The minimum direct gaps shown here for 9 crystals of space group C2/m come from LDA calculations run in CP2K. Before these calculations, all structures had been relaxed with PBEsol. No calculation is needed for the mean atomic mass, since the formula fixes it.

```
crystal,minimum direct gap (eV),mean atomic mass (u)
MgGeO3,2.4,28.99
YSc2Al3N6,1.7,28.65
YSc4InN6,1.4,38.97
Rb2GeSe3,1.3,80.08
Sc4InN5,1.3,36.47
Y5InN6,1.0,53.62
Ga5InN6,0.7,45.62
Ga2AsP,0.6,61.34
Pb6Te3Se2S,0.4,151.33
```

MgGeO3 comes out on top for minimum direct gap with 2.4 eV, while Pb6Te3Se2S sits at the bottom with 0.4 eV. Crystals with a higher mean atomic mass tend to have a smaller minimum direct gap. Compare Rb2GeSe3 with Ga5InN6. Although the mean atomic mass of Rb2GeSe3 is higher (80.08 u against 45.62 u), its minimum direct gap is larger, at 1.3 eV against 0.7 eV.